Computed values: formation energy, mean nearest-neighbour distance and density of crystals that contain carbon

Below you will find 20 crystals that contain carbon. Their formation energy, mean nearest-neighbour distance and density were calculated with PBEsol, and VASP 6.6.1 was the program used. Keep in mind that the mean atomic mass needs no calculation of this kind, since the formula already fixes it.

| crystal | structure | formation energy (eV/atom) | mean nearest-neighbour distance (Å) | mean atomic mass (u) | density (g/cm³) |
|---|---|---|---|---|---|
| K12TeSeC2 | P2/m | 0.261 | 3.05 | 43.7 | 1.6 |
| LiC | WC type | 1.574 | 2.16 | 9.5 | 2.0 |
| BC2O | Pmm2 | −0.231 | 1.37 | 12.7 | 2.2 |
| Si7C3 | I-4m2 | 0.741 | 2.08 | 23.3 | 2.7 |
| GaB12C2 | R-3m | 0.007 | 1.68 | 14.9 | 3.2 |
| B3P2C6N | P1 | 0.141 | 1.64 | 15.0 | 3.4 |
| TiSi4C5 | P3m1 | −0.188 | 1.90 | 22.0 | 3.4 |
| Si4SnC | P1 | 0.203 | 2.03 | 40.5 | 3.7 |
| Ti5C2N3 | I4/mmm | −1.556 | 2.11 | 30.5 | 5.3 |
| Ti4VC2N3 | R3m | −1.434 | 2.09 | 30.8 | 5.5 |
| Sr2Ag2TeC | P-6m2 | 0.031 | 2.73 | 88.4 | 6.1 |
| HfSi3Ge2C2 | Cm | −0.011 | 2.07 | 54.0 | 6.2 |
| Ti2Fe4GeC | R-3m | −0.068 | 2.27 | 50.5 | 7.9 |
| Nb5C2N3 | C2/m | −1.008 | 2.18 | 53.1 | 8.2 |
| GeSnPb7C7 | P3m1 | 1.284 | 2.29 | 107.9 | 9.2 |
| Nb3WC4 | Pm-3m | −0.433 | 2.21 | 63.8 | 9.8 |
| ZrTa6C7 | C2/m | −0.722 | 2.22 | 90.1 | 13.4 |
| Hf6CN3 | Pm | −1.463 | 2.25 | 112.5 | 13.6 |
| Ta6NbC7 | R-3m | −0.668 | 2.22 | 90.2 | 13.6 |
| Ta3CN2 | R32 | −1.021 | 2.23 | 97.1 | 14.9 |

The highest density belongs to Ta3CN2, at 14.9 g/cm³. At the other end sits K12TeSeC2, whose density of 1.6 g/cm³ is the lowest in the table. As a general pattern, the density tends to be higher where the mean atomic mass is higher. Some crystals may not follow it. Looking closely, K12TeSeC2 and B3P2C6N do not fit the pattern. The mean atomic mass is 43.7 u for K12TeSeC2 and 15.0 u for B3P2C6N, while the density is 1.6 g/cm³ for K12TeSeC2 and 3.4 g/cm³ for B3P2C6N, so the density of K12TeSeC2 is lower. Since density is mean atomic mass divided by volume per atom, heavier atoms can be outweighed by a larger volume. That is what happens for K12TeSeC2: its volume per atom is 44.1 Å³, against 7.4 Å³ for B3P2C6N, so it ends up less dense despite its heavier atoms. Even with almost the same mean atomic mass, 88.4 u for Sr2Ag2TeC and 90.1 u for ZrTa6C7, these two crystals differ clearly in density, at 6.1 g/cm³ and 13.4 g/cm³.